In the table below, 13 point defects in crystals that contain oxygen are listed together with their maximum shift of a host atom and defect formation energy, which were calculated with SevenNet-l3i5 using SevenNet 0.13.0.

```
crystal,crystal structure,defect,max. shift of a host atom (Å),defect formation energy (eV)
Mg2TiSiO6,R3,"Ti vacancy, cell of 39 atoms",0.4,13.887
Ge3PbO8,Immm,"Ge vacancy (site 1 of 2), cell of 23 atoms",0.1,9.810
BaSrTa2O6,P4/mmm,"O vacancy (site 2 of 3), cell of 29 atoms",0.1,5.798
TeO2,P4_12_12,"Te vacancy, cell of 23 atoms",1.1,4.966
Sc2GaInO6,Cm,"O vacancy (next to 2 Ga), cell of 29 atoms",0.5,4.891
Ga3PO7,R3m,"O vacancy (3-fold site), cell of 32 atoms",0.7,4.619
MgZnAl4O8,F-43m,"H interstitial, cell of 29 atoms",0.0,2.739
PbO2,Pbcn,"O interstitial, cell of 25 atoms",0.4,2.738
LuYSi2O7,C2,"O interstitial, cell of 34 atoms",1.0,1.795
BeSO4,I-4,"F interstitial, cell of 31 atoms",1.0,0.682
Ba3Ti2TaO9,P4/mmm,"O interstitial, cell of 31 atoms",2.1,0.036
HfTiO4,P2_1/m,"Hf-on-Ti antisite, cell of 24 atoms",0.4,-1.039
SiGeO4,Pmmm,"Si-on-Ge antisite (site 2 of 2), cell of 36 atoms",0.1,-3.124
```

Of the crystals listed, the Ti vacancy in Mg2TiSiO6 has the highest defect formation energy, at 13.887 eV, and the Si-on-Ge antisite in SiGeO4 the lowest, at −3.124 eV. No consistent connection is found between the maximum shift of a host atom and the defect formation energy of the crystals listed. For the defect energies, neutral defects were assumed, and atoms were taken as exchanged with the pure elements.